## Minimum direct gaps of crystals that contain lead from calculation

The table lists 14 crystals that contain lead with their minimum direct gaps, calculated with HSE06@PBE in GPAW. A relaxation with r2SCAN preceded these calculations and fixed the structures. The mean atomic mass is not a result of the calculations. It follows from the formula.

```
crystal            structure  mean atomic mass (u)  minimum direct gap (eV)
Pb6TeSe3S2                P2                 139.3                      0.8
HgPbTe2                 P3m1                 165.7                      1.1
PbTe                P6_3/mmc                 167.4                      1.5
CdPbTeSe                 R3m                 131.5                      1.5
SnPbI2F2                P4mm                 103.0                      2.5
RbPbCl3     cubic perovskite                  79.8                      2.6
KPbCl3      cubic perovskite                  70.5                      2.8
NbPb2BiO6               I4/m                  81.2                      2.8
Sr2PbO4                 Pbam                  63.8                      2.8
CsPbI3                  Cmcm                 144.2                      3.0
LiRePb2O6              Fm-3m                  70.4                      3.1
Mg5PbSe3S3                Cm                  55.2                      3.2
La2HfPbO6                R-3                  76.0                      3.8
SrHf2PbO6             P4/mmm                  74.8                      4.6
```

Of all entries, SrHf2PbO6 has the largest minimum direct gap (4.6 eV) and Pb6TeSe3S2 has the smallest (0.8 eV). Comparing any two crystals, the one with the larger minimum direct gap usually has the lower mean atomic mass. The tendency does not hold for CsPbI3 and RbPbCl3. Although CsPbI3 has the larger minimum direct gap, 3.0 eV compared with 2.6 eV, its mean atomic mass of 144.2 u is higher than the 79.8 u of RbPbCl3. Another exception is La2HfPbO6 compared with Sr2PbO4. Although La2HfPbO6 has the larger minimum direct gap, 3.8 eV against 2.8 eV for Sr2PbO4, it has a higher mean atomic mass: 76.0 u against 63.8 u.